## Results for films that contain nickel: maximum atomic spin moment and density of states near the Fermi level

The table lists the maximum atomic spin moment and density of states near the Fermi level of 8 films that contain nickel. All values were calculated with WC in FLEUR. The crystal structures had been relaxed with PBEsol before these calculations.

\begin{tabular}{lrrrr}
\hline
crystal & crystal structure & film & max. spin moment of an atom (μB) & DOS within 0.2 eV of the Fermi level (states/eV per atom) \\
\hline
NiPd(10-10) & – & 9 Å, Ni at the surface & 0.8 & 1.8 \\
Ni2Pt(110) & – & 7 Å, Pt at the surface & 0.7 & 1.8 \\
Ni3Pd2(100) & – & 7 Å, Pd at the surface & 0.9 & 1.6 \\
CoNi3(0001) & P6\_3/mmc & 6.0 Å & 1.9 & 1.5 \\
GaNi3(111) & Cu3Au type & 6.1 Å & 0.3 & 1.1 \\
FeNi2(110) & I4/mmm & 8.7 Å & 3.0 & 1.0 \\
FeNiPt2(110) & – & 8 Å, Ni at the surface & 3.1 & 0.9 \\
FeNiB(110) & Fmmm & 7.1 Å & 2.7 & 0.8 \\
\hline
\end{tabular}

Split the table into the 3 crystals that contain iron and the others. The mean density of states near the Fermi level is 0.9 states/eV per atom in the first group. It is 1.6 states/eV per atom in the second. Crystals with a higher density of states near the Fermi level mostly have a smaller maximum atomic spin moment. An exception appears with NiPd(10-10) and GaNi3(111). With 1.8 states/eV per atom, NiPd(10-10) has the higher density of states near the Fermi level, while GaNi3(111) has 1.1 states/eV per atom. The maximum atomic spin moment of NiPd(10-10), 0.8 μB, is larger than the 0.3 μB of GaNi3(111).